Overview of the calculated energy above the bulk, minimum direct gap and electron affinity of sheets that contain tungsten

The energy above the bulk, minimum direct gap and electron affinity reported here for 14 sheets that contain tungsten are calculated values. They were obtained with VASP 6.6.1, using PBE+D3(BJ).

```
crystal,form,energy above the bulk (J/m²),minimum direct gap (eV),electron affinity (eV)
WMoSe4,4 layers,0.581,1.2,3.99
TaNbWS6,single layer,0.570,0.3,5.66
WMoS4,3 layers,0.569,1.6,4.22
TiWMoS6,single layer,0.563,0.3,5.73
W2Se3S,single layer,0.555,1.7,3.51
W4MoS10,single layer,0.548,1.9,3.85
WMo2Se4S2,single layer,0.546,1.6,3.75
NbReWS6,single layer,0.539,1.4,4.30
Re2WMo2S10,single layer,0.525,0.5,4.33
WMoO4,5 layers,0.476,1.4,5.40
WS3,2 layers,0.429,1.1,4.74
Cu2WS4,4 layers,0.403,1.5,4.27
ZnWO4,2 layers,0.366,3.6,4.19
Au2WS4,single layer,0.362,1.2,3.91
```

Cu2WS4 and ZnWO4 have nearly the same electron affinity (4.27 eV and 4.19 eV), but their minimum direct gaps differ clearly (1.5 eV and 3.6 eV). The electron affinities and minimum direct gaps in the table are broadly anticorrelated: crystals with a larger electron affinity mostly show a smaller minimum direct gap.

One deviation from the trend is found when Cu2WS4 is compared with Au2WS4: with a larger electron affinity (4.27 eV against 3.91 eV), Cu2WS4 nevertheless has a minimum direct gap that is larger (1.5 eV against 1.2 eV). Among the crystals in the table, 11 contain sulfur. Their mean minimum direct gap is 1.2 eV, while that of the others is 2.1 eV.